Table of shear modulus and density for crystals that contain lanthanum

The shear modulus and density of 19 crystals that contain lanthanum were calculated with PET-OMat-S. The program was UPET. The results are in the table. The mean atomic mass needs no calculation of the crystal. The formula is enough.

\begin{tabular}{lrrrr}
\hline
crystal & structure & shear modulus (GPa) & mean atomic mass (u) & density (g/cm³) \\
\hline
LaCu3Pt2 & P6/mmm & 46.97 & 120.0 & 11.609 \\
LaCoPdSi2 & I-4m2 & 61.25 & 72.1 & 6.896 \\
Ba2LaNi3O7 & Pmmm & 54.42 & 54.0 & 6.246 \\
La12AlGaAs2 & I4/mmm & 22.10 & 119.6 & 6.737 \\
LaPtSb & half-Heusler & 30.79 & 151.9 & 9.370 \\
LaB6 & Pm-3m & 121.79 & 29.1 & 4.717 \\
LaGdB12 & Fm-3m & 93.51 & 30.4 & 5.006 \\
LaZrGa2Pb2 & Amm2 & 29.66 & 130.7 & 8.421 \\
LaMnFeIr2As12 & P-1 & 94.55 & 90.2 & 8.254 \\
LaCdGe & P-6m2 & 36.70 & 108.0 & 6.859 \\
LaTiPb4 & P6/mmm & 8.41 & 169.3 & 9.701 \\
La4MnFe3Si4 & I-42m & 35.52 & 74.2 & 6.026 \\
La2Zn3Ni2Pd2Ge3 & P-3m1 & 38.95 & 85.2 & 7.910 \\
LaPdSb2 & P4/nmm & 24.85 & 122.2 & 7.806 \\
La5As4P & Immm & 36.93 & 102.5 & 5.809 \\
La2ScTiO6 & Pm & 42.28 & 46.7 & 4.886 \\
La2NiSiO6 & P4/mmm & 92.64 & 46.1 & 6.785 \\
LaAlO3 & cubic perovskite & 126.27 & 42.8 & 6.421 \\
CsLaCl4 & R-3m & 9.04 & 68.9 & 3.297 \\
\hline
\end{tabular}

Sort the crystals by mean atomic mass. The shear modulus then mostly falls. So a higher mean atomic mass tends to mean a lower shear modulus. Not every pair follows the trend. Take LaCu3Pt2 and CsLaCl4, with a mean atomic mass of 120.0 u and 68.9 u. The shear modulus values are 46.97 GPa and 9.04 GPa. So the shear modulus of LaCu3Pt2 is higher, against the trend.